## Surface energy and mean nearest-neighbour distance for a set of films that contain tantalum

Calculated surface energy and mean nearest-neighbour distance are given for 7 films that contain tantalum. The calculations used PET-MAD-S 1.6 and were run in UPET 0.3.1.

```
crystal       crystal structure    film  surface energy (J/m²)  mean nearest-neighbour distance (Å)
Ta4SeS(110)                P4mm   4.7 Å                    1.6                                2.596
TaVF(010)                    Cm   7.6 Å                    1.9                                2.108
Ta2Mo(001)                 Fmmm  20.4 Å                    2.6                                2.713
TaWO4(100)                 Cmmm   7.0 Å                    1.7                                1.947
TiTaAl4(010)               Amm2   7.7 Å                    2.0                                2.725
TiTaSi4(010)             P2_1/m   3.6 Å                    1.7                                2.439
TaNbTe8(100)               P422  13.3 Å                    0.1                                2.890
```

In this table the mean nearest-neighbour distance is largest for TaNbTe8(100) and smallest for TaWO4(100), with values of 2.890 Å and 1.947 Å. In these data the surface energy is not a useful indicator of the mean nearest-neighbour distance.